## Calculated band gaps for a set of crystals that contain aluminium

For 8 crystals that contain aluminium, the band gaps given here were obtained from calculations with B3LYP, performed in VASP. Prior to these calculations, the structures were relaxed with PBE. The mean atomic mass requires no calculation of the crystal, since it is fixed by the chemical formula.

| crystal | band gap (eV) | mean atomic mass (u) |
|---|---|---|
| AlFeBi2O6 (R3) | 3.30 | 60 |
| ScAlGa4N6 (Cm) | 3.89 | 36 |
| NbAlO4 (P-4m2) | 3.81 | 31 |
| YAl2N3 (Cm) | 3.87 | 31 |
| YScAlN3 (P3m1) | 1.88 | 34 |
| LiMgAlF6 (P-31c) | 10.16 | 19 |
| Al2GaN3 (Cm) | 4.98 | 28 |
| ScAl2N3 (Cm) | 5.32 | 23 |

As a rule, though with some deviations, the crystals whose band gap is larger are those whose mean atomic mass is lower. A counterexample is provided by ScAlGa4N6 and NbAlO4. With a band gap of 3.89 eV, ScAlGa4N6 exceeds the 3.81 eV of NbAlO4 in this respect, yet its mean atomic mass is higher: 36 u, as opposed to 31 u for NbAlO4. The values of the band gap span the interval between 1.88 eV, found for YScAlN3, and 10.16 eV, found for LiMgAlF6.